The density of states near the Fermi level and net spin moment per atom shown here for 11 films with (111) faces come from PBE calculations run in FLEUR. For the structures, we relied on a prior relaxation with PBEsol.

| crystal | crystal structure | film | DOS within 0.2 eV of the Fermi level (states/eV per atom) | net moment per atom (μB) |
|---|---|---|---|---|
| Co(111) | fcc | 16.0 Å | 1.0 | 1.643 |
| MnPt3(111) | Cu3Au type | 6.7 Å | 1.1 | 1.115 |
| FeCo3(111) | Cu3Au type | 6.0 Å | 0.9 | 1.872 |
| Co2Ru3(111) | – | 11 Å, Co at the surface | 1.2 | 0.704 |
| CuRu3(111) | Cu3Au type | 8.6 Å | 1.7 | 0.229 |
| Fe3Ge(111) | Cu3Au type | 8.3 Å | 0.7 | 1.663 |
| AlFe3(111) | Cu3Au type | 6.2 Å | 1.2 | 1.584 |
| GdPt3(111) | Cu3Au type | 11.8 Å | 0.9 | 1.768 |
| TiCo3(111) | Cu3Au type | 8.2 Å | 1.0 | 0.725 |
| Ni(111) | fcc | 4.0 Å | 1.8 | 0.701 |
| Mn2Co3Ni3(111) | – | 8 Å, Co at the surface | 1.2 | 1.634 |

On the whole, a larger net spin moment per atom goes along with a lower density of states near the Fermi level in this table. Mn2Co3Ni3(111) and TiCo3(111) go against the trend. With 1.634 μB against 0.725 μB, Mn2Co3Ni3(111) has the larger net spin moment per atom, yet its density of states near the Fermi level of 1.2 states/eV per atom is higher than the 1.0 states/eV per atom of TiCo3(111). Although the net spin moment per atom of Co2Ru3(111) (0.704 μB) is close to that of Ni(111) (0.701 μB), the density of states near the Fermi level is quite different: 1.2 states/eV per atom for Co2Ru3(111) and 1.8 states/eV per atom for Ni(111).